Here are 13 crystals that contain hafnium, each with its elastic constant C12, maximum zone-centre phonon frequency without LO shift, volume per atom and formation energy as calculated by MACE-MPA-0. The calculations were run in MACE 0.3.16.

| crystal | structure | C12 (GPa) | max. phonon at Γ, no LO shift (cm⁻¹) | volume per atom (Å³) | formation energy (eV/atom) |
|---|---|---|---|---|---|
| SmHfSi | I4/mmm | 69 | 253.65 | 23.12 | −0.59 |
| HfNiGe5 | P4/mmm | 96 | 174.55 | 18.01 | −0.02 |
| HfTiC | R3m | 100 | 465.98 | 14.73 | −0.66 |
| Ba2HfRuO6 | Fm-3m | 105 | 728.67 | 14.09 | −2.72 |
| Hf4CoIr3Sb4 | P-43m | 110 | 223.89 | 20.51 | −0.83 |
| HfCo6Si2Ge4 | P-6m2 | 111 | 385.26 | 12.90 | −0.40 |
| HfRu | CsCl type | 122 | 146.09 | 17.07 | −0.81 |
| HfCuPbO4 | I4mm | 147 | 648.53 | 13.79 | −1.99 |
| HfTaZnRe | F-43m | 162 | 156.65 | 16.72 | −0.17 |
| Hf2VN3 | P-3m1 | 176 | 505.99 | 10.72 | −1.54 |
| HfTiPb2O6 | R3m | 178 | 765.67 | 13.73 | −2.59 |
| ZrHfO4 | P-4m2 | 234 | 629.74 | 11.54 | −3.59 |
| ZrHfRuN3 | P-3m1 | 246 | 439.98 | 11.42 | −0.99 |

Crystals with a larger volume per atom tend to have a lower elastic constant C12. Compare HfRu and Ba2HfRuO6: the volume per atom is larger for HfRu (17.07 Å³, against 14.09 Å³), while the elastic constant C12 is higher (122 GPa, against 105 GPa). The largest volume per atom belongs to SmHfSi (23.12 Å³), while Hf2VN3 has the smallest (10.72 Å³).